## Values of Poisson's ratio, transverse speed of sound, lattice parameter a and longitudinal speed of sound in crystals of space group P-31m that contain oxygen

The table lists the Poisson's ratio, transverse speed of sound, lattice parameter a and longitudinal speed of sound of 15 crystals of space group P-31m that contain oxygen, calculated with MACE-MPA-0 in MACE.

```
crystal         Poisson's ratio  transverse speed of sound (km/s)  a (Å)  longitudinal speed of sound (km/s)
MnP2O6                   0.2636                               4.7  4.549                               8.252
SrAs2O6                  0.2818                               3.4  4.952                               6.243
Al5InAg6O12              0.3130                               3.2  5.179                               6.178
ScGaCu2O4                0.3402                               3.0  5.451                               6.155
CdAs2O6                  0.3032                               3.3  4.921                               6.127
Sc2GaIn3Cu6O12           0.3570                               2.7  5.664                               5.716
ScGa2In3Cu6O12           0.3502                               2.7  5.602                               5.690
AlInAg2O4                0.3230                               2.8  5.394                               5.541
LiScPb2O6                0.2904                               2.9  5.481                               5.341
BaNb2O6                  0.3153                               2.7  5.431                               5.218
SnSb2O6                  0.3289                               2.5  5.370                               4.996
AlIn5Ag6O12              0.3485                               2.3  5.645                               4.809
CaRu2O6                  0.3079                               2.5  5.266                               4.785
PbSb2O6                  0.2887                               2.6  5.368                               4.698
LaCrTeO6                 0.3404                               2.2  5.337                               4.483
```

Sc2GaIn3Cu6O12 has the largest lattice parameter a in the table (5.664 Å), and MnP2O6 has the smallest lattice parameter a (4.549 Å). The lattice parameter a follows the Poisson's ratio in most cases: a higher Poisson's ratio, a larger lattice parameter a. The trend does not hold for LaCrTeO6 compared with LiScPb2O6. With a Poisson's ratio of 0.3404 against 0.2904, LaCrTeO6 still has the smaller lattice parameter a, 5.337 Å against 5.481 Å.